**Calculated mean nearest-neighbour distance, net spin moment per atom and density of states near the Fermi level for films that contain nickel**

Below are the mean nearest-neighbour distance, net spin moment per atom and density of states near the Fermi level of 10 films that contain nickel, each calculated with PBE using VASP.

```
crystal           crystal structure                     film  mean nearest-neighbour distance (Å)  net moment per atom (μB)  DOS within 0.2 eV of the Fermi level (states/eV per atom)
Ni3Pt2(100)                    C2/m                    7.5 Å                                2.557                       0.6                                                       1.64
NiPt(11-20)                    R-3m                    9.5 Å                                2.563                       0.6                                                       1.60
NiAu(110)                    P4/mmm                   10.4 Å                                2.631                       0.2                                                       1.40
Co3Ni2PtIr2(100)                  –  10 Å, Pt at the surface                                2.503                       1.0                                                       1.38
Fe2CoNi(110)                 P4/mmm                    3.6 Å                                2.434                       2.1                                                       1.32
FeNiPt(100)                    Imm2                    4.0 Å                                2.468                       1.4                                                       1.11
Fe2Ni3(110)                  I4/mmm                    7.1 Å                                2.464                       1.5                                                       1.10
Ni2Cu3(111)                       –  10 Å, Ni at the surface                                2.514                       0.1                                                       1.02
NiO(001)                  rock salt                    6.3 Å                                2.075                       0.8                                                       0.83
MnNi(110)                    P4/mmm                   12.5 Å                                2.489                       2.2                                                       0.58
```

The mean nearest-neighbour distance and the net spin moment per atom tend to move in opposite directions in this table. MnNi(110) and NiO(001) do not fit the tendency. With 2.489 Å against 2.075 Å, MnNi(110) has the larger mean nearest-neighbour distance, while its net spin moment per atom of 2.2 μB is larger than the 0.8 μB of NiO(001).